**Crystals of the WC type: Fermi velocity and density of states near the Fermi level**

The rows hold 13 crystals of the WC type. Their Fermi velocity and density of states near the Fermi level are calculated values, obtained with PBEsol in SIESTA 5.4.2. Before these calculations, each structure was relaxed with PBE. The mean atomic mass was not computed. It is read off the chemical formula.

| crystal | mean Fermi velocity (×10⁵ m/s) | mean atomic mass (u) | DOS within 0.2 eV of the Fermi level (states/eV per atom) |
|---|---|---|---|
| MoP | 6.09 | 63.46 | 0.4 |
| MoC | 5.57 | 53.98 | 0.2 |
| CoPd | 3.19 | 82.68 | 1.1 |
| CoRh | 3.47 | 80.92 | 1.1 |
| TiIn | 2.50 | 81.34 | 1.5 |
| AgAu | 12.91 | 152.42 | 0.3 |
| TaC | 3.66 | 96.48 | 0.8 |
| TiN | 2.71 | 30.94 | 0.7 |
| CoCu | 3.09 | 61.24 | 1.1 |
| WN | 7.13 | 98.92 | 0.5 |
| TiAl | 2.91 | 37.42 | 1.3 |
| MoN | 6.18 | 54.98 | 0.6 |
| RuMo | 4.82 | 98.51 | 0.9 |

Crystals with a higher density of states near the Fermi level tend to have a lower Fermi velocity. CoRh breaks the tendency. With 1.1 states/eV per atom, its density of states near the Fermi level is higher than the 0.7 states/eV per atom of TiN. Its Fermi velocity of 3.47 ×10⁵ m/s is higher than the 2.71 ×10⁵ m/s of TiN. A further exception: WN has a higher density of states near the Fermi level than MoC (0.5 states/eV per atom vs. 0.2 states/eV per atom), but its Fermi velocity is higher (7.13 ×10⁵ m/s vs. 5.57 ×10⁵ m/s). Split the table. The 3 crystals that contain titanium average 1.2 states/eV per atom in density of states near the Fermi level, the remaining ones 0.7 states/eV per atom. At the top for density of states near the Fermi level stands TiIn, with 1.5 states/eV per atom. At the bottom stands MoC, with 0.2 states/eV per atom.